Here you will find 15 platinum-doped crystals together with their distance to the site's neighbours and substitution energy. Every value comes from a PBEsol calculation run in Quantum ESPRESSO.

| crystal | crystal structure | defect | mean distance to neighbours (Å) | substitution energy (eV) |
|---|---|---|---|---|
| SrTiO3 | cubic perovskite | Pt-doped, cell of 40 atoms | 1.9749 | 8.1 |
| LiNbO3 | R3c | Pt-doped, cell of 40 atoms | 1.9770 | 9.0 |
| Rh2O3 | R-3c | Pt-doped, cell of 40 atoms | 2.0702 | 1.8 |
| ZrO2 | P2_1/c | Pt-doped, cell of 24 atoms | 2.1580 | 10.0 |
| LiZn3SbO6 | R-3c | Pt-doped, cell of 44 atoms | 2.4105 | 6.4 |
| La2FeCoSi2 | P-4m2 | Pt-doped, cell of 24 atoms | 2.4261 | -0.8 |
| NbCo2 | cubic Laves | Pt-doped, cell of 24 atoms | 2.4427 | -0.3 |
| Zr4Co7Si6 | Im-3m | Pt-doped, cell of 34 atoms | 2.5579 | -1.0 |
| LiCl | rock salt | Pt-doped, cell of 32 atoms | 2.6274 | 5.7 |
| Al3Cu2 | P-3m1 | Pt-doped, cell of 30 atoms | 2.6347 | -2.2 |
| CaIr2 | cubic Laves | Pt-doped, cell of 24 atoms | 2.6831 | -0.8 |
| Ir | fcc | Pt-doped, cell of 27 atoms | 2.7306 | 0.3 |
| Ti2Ag | I4/mmm | Pt-doped, cell of 27 atoms | 2.8626 | -1.6 |
| Hf2Cu | I4/mmm | Pt-doped, −0.8% biaxial strain in the (001) plane, cell of 27 atoms | 2.9085 | -1.9 |
| Mg5Au | R32 | Pt-doped, cell of 24 atoms | 2.9706 | -0.5 |

The largest distance to the site's neighbours in this set belongs to Pt-doped Mg5Au (2.9706 Å). The smallest belongs to Pt-doped SrTiO3 (1.9749 Å). There is a general trend in the table for the substitution energy to be lower where the distance to the site's neighbours is larger. The trend does not hold for Pt-doped Mg5Au and Pt-doped Al3Cu2. Pt-doped Mg5Au has a larger distance to the site's neighbours than Pt-doped Al3Cu2 (2.9706 Å and 2.6347 Å). Its substitution energy of -0.5 eV is still higher than the -2.2 eV of Pt-doped Al3Cu2.

All defects here carry no charge. Their energies refer to atoms exchanged with the pure elements.